### Listing of formation energy and Poisson's ratio for crystals of space group Cm

Below are 7 crystals of space group Cm with their formation energy and Poisson's ratio, each calculated in the unnamed code using r2SCAN.

| crystal | formation energy (eV/atom) | Poisson's ratio |
|---|---|---|
| AlIn2BP4 | -0.22 | 0.2710 |
| ZnGaCuS3 | -0.80 | 0.3034 |
| Al5Ga3Sb4As4 | -0.20 | 0.2496 |
| Si7Ge4Sn | 0.05 | 0.2110 |
| WMoSiGe3 | -0.07 | 0.1656 |
| Si7Ge4Pb | 0.12 | 0.2173 |
| VMoSiGe3 | -0.15 | 0.1775 |

The highest formation energy belongs to Si7Ge4Pb (0.12 eV/atom), the lowest to ZnGaCuS3 (-0.80 eV/atom). A higher Poisson's ratio mostly comes with a lower formation energy. Not every pair follows the rule. The Poisson's ratio of Si7Ge4Pb is higher than that of WMoSiGe3, 0.2173 against 0.1656, yet its formation energy, 0.12 eV/atom, is higher than that of WMoSiGe3, -0.07 eV/atom. Crystals that contain germanium (4 in the table) average -0.01 eV/atom in formation energy, against -0.41 eV/atom for the others.